The table below lists the formation energy, maximum zone-centre phonon frequency without LO shift and elastic constant C12 of 9 crystals of space group Fm-3m, which I calculated with PBEsol in VASP 6.6.1.

```
crystal	formation energy (eV/atom)	max. phonon at Γ, no LO shift (cm⁻¹)	C12 (GPa)
LaMg3	-0.129	229.91	28.42
Rb2PtCl6	-1.307	339.42	9.60
Cs2WCl6	-1.431	341.31	9.15
Li3Ag	-0.130	362.38	27.46
LaAl2BiO6	-2.805	786.66	134.71
ZrTiPb2O6	-2.467	820.05	108.94
CaTi2SnO6	-2.764	849.60	115.68
Rb2TaNbO6	-2.625	851.30	84.83
Sr2TaGaO6	-2.882	859.99	117.05
```

I find the highest maximum zone-centre phonon frequency without LO shift for Sr2TaGaO6, at 859.99 cm⁻¹, and the lowest for LaMg3, at 229.91 cm⁻¹. On the whole, crystals with a higher formation energy have a lower maximum zone-centre phonon frequency without LO shift, though the rule is not strict. Not every pair fits. For Rb2TaNbO6 and LaAl2BiO6 the formation energy is −2.625 eV/atom and −2.805 eV/atom, the maximum zone-centre phonon frequency without LO shift 851.30 cm⁻¹ and 786.66 cm⁻¹, so Rb2TaNbO6 has the higher maximum zone-centre phonon frequency without LO shift in spite of its higher formation energy. If I average the maximum zone-centre phonon frequency without LO shift over the 5 crystals that contain oxygen, I get 833.52 cm⁻¹. For the rest the mean is 318.25 cm⁻¹.